Listed here are 6 crystals that contain potassium with their Poisson's ratio and band gap, each obtained from a PBE calculation in VASP.

| crystal | Poisson's ratio | band gap (eV) |
|---|---|---|
| K2Ca2SbAs (P4mm) | 0.2828 | 1.39 |
| K2PtC2 (P-3m1) | 0.2993 | 0.92 |
| KSrI3 (P4/mbm) | 0.3312 | 3.46 |
| KSrBr3 (P4/mbm) | 0.3216 | 3.97 |
| CsKSe3 (Cmc2_1) | 0.2745 | 0.78 |
| KSrCl3 (P4/mbm) | 0.3134 | 4.73 |

With some exceptions, the crystals whose Poisson's ratio is higher also show a larger band gap. The trend does not hold for KSrI3 and KSrCl3. Although KSrI3 has the higher Poisson's ratio (0.3312 against 0.3134), its band gap is smaller: 3.46 eV against 4.73 eV. For the rest of the table the mean Poisson's ratio is 0.2855, whereas the 3 crystals that contain strontium average 0.3221. With one element moving down its group, the Poisson's ratio rises throughout: KSrCl3 0.3134, KSrBr3 0.3216, KSrI3 0.3312. For Poisson's ratio, the range runs from 0.2745 for CsKSe3 up to 0.3312 for KSrI3.

Usually, PBE gives band gaps that are smaller than those measured.